A comparison of electron affinity, ionisation energy and minimum direct gap across sheets that contain zirconium

Listed below are 9 sheets that contain zirconium, each with its electron affinity, ionisation energy and minimum direct gap, all calculated with HSE06 as implemented in VASP. These calculations start from structures that had already been relaxed with PBE+D3(BJ).

<table>
<tr><th>crystal</th><th>form</th><th>electron affinity (eV)</th><th>ionisation energy (eV)</th><th>minimum direct gap (eV)</th></tr>
<tr><td>ZrHf3Se8</td><td>2 layers</td><td>4.91</td><td>5.9</td><td>1.055</td></tr>
<tr><td>ZrHfS4</td><td>single layer</td><td>5.03</td><td>6.9</td><td>1.941</td></tr>
<tr><td>Zr2PtSnS8</td><td>2 layers</td><td>5.09</td><td>7.0</td><td>1.923</td></tr>
<tr><td>ZrS2</td><td>single layer</td><td>5.04</td><td>7.0</td><td>2.605</td></tr>
<tr><td>ZrSe2</td><td>4 layers</td><td>5.10</td><td>6.0</td><td>1.786</td></tr>
<tr><td>ZrHf2Se6</td><td>2 layers</td><td>4.94</td><td>5.9</td><td>1.187</td></tr>
<tr><td>ZrGeTe4</td><td>2 layers</td><td>4.00</td><td>5.0</td><td>1.037</td></tr>
<tr><td>ZrBrN</td><td>turned 180°, Br over N</td><td>4.31</td><td>6.8</td><td>3.135</td></tr>
<tr><td>ZrHfSe4</td><td>single layer</td><td>4.93</td><td>6.0</td><td>1.101</td></tr>
</table>

As a rule, though with some exceptions, the crystals with a larger minimum direct gap are also those with a higher ionisation energy. One departure concerns ZrBrN and Zr2PtSnS8. With a minimum direct gap of 3.135 eV, ZrBrN exceeds Zr2PtSnS8 (1.923 eV), while its ionisation energy, at 6.8 eV, is lower than that of Zr2PtSnS8, at 7.0 eV. A mean ionisation energy of 7.0 eV is found for the 3 crystals that contain sulfur, as against 5.9 eV for the rest of the table.